The values of change in volume per atom, distance to the site's neighbours and density of states near the Fermi level shown here for 12 point defects in crystals that contain hafnium were obtained from calculations with PBEsol, run in VASP.

| crystal | crystal structure | defect | change in volume (%) | mean distance to neighbours (Å) | DOS within 0.4 eV of the Fermi level (states/eV per atom) |
|---|---|---|---|---|---|
| HfNb5N6 | P-6m2 | 16.7% C | 1.060 | 2.187 | 0.28 |
| HfCo2Si2 | I4/mmm | 10% Fe | 0.205 | 2.207 | 0.55 |
| HfN | rock salt | Zn-doped, cell of 32 atoms | -0.470 | 2.231 | 0.28 |
| Hf3Ta3BC5 | Cm | 16.7% Ti | -0.538 | 2.233 | 0.25 |
| Hf2Ta3C5 | R-3m | 20% N | -0.955 | 2.267 | 0.27 |
| ZrHf3N4 | Pm-3m | O-doped, cell of 32 atoms | 0.143 | 2.340 | 0.30 |
| HfTa2C3 | P2/m | 8.33% Si | 4.098 | 2.426 | 0.30 |
| Zr5HfN6 | Pmmm | P-doped, cell of 24 atoms | 4.297 | 2.454 | 0.32 |
| Hf2Ti3CN4 | R3m | 25% S | 10.433 | 2.580 | 0.39 |
| HfTiSi2 | P2_1/m | 25% Sc, −0.8% biaxial strain in the (001) plane | 0.539 | 2.687 | 0.40 |
| Hf3Si2 | P4/mbm | Zr-doped, cell of 30 atoms | 0.205 | 2.755 | 0.66 |
| Hf2Ir | I4/mcm | 12.5% Ag | 0.116 | 2.816 | 1.04 |

Of all the entries, Hf2Ir with 12.5% Ag reaches the largest distance to the site's neighbours and HfNb5N6 with 16.7% C the smallest, with 2.816 Å and 2.187 Å respectively. As a rule, though not without exceptions, the distance to the site's neighbours is larger for crystals whose density of states near the Fermi level is higher.

The comparison of HfCo2Si2 with 10% Fe with HfTa2C3 with 8.33% Si runs against the tendency: the density of states near the Fermi level of HfCo2Si2 with 10% Fe is higher (0.55 states/eV per atom against 0.30 states/eV per atom), whereas its distance to the site's neighbours is smaller (2.207 Å against 2.426 Å). The comparison of HfNb5N6 with 16.7% C with Hf3Ta3BC5 with 16.7% Ti also runs against the tendency. The density of states near the Fermi level of HfNb5N6 with 16.7% C is higher (0.28 states/eV per atom versus 0.25 states/eV per atom), but its distance to the site's neighbours is smaller (2.187 Å versus 2.233 Å).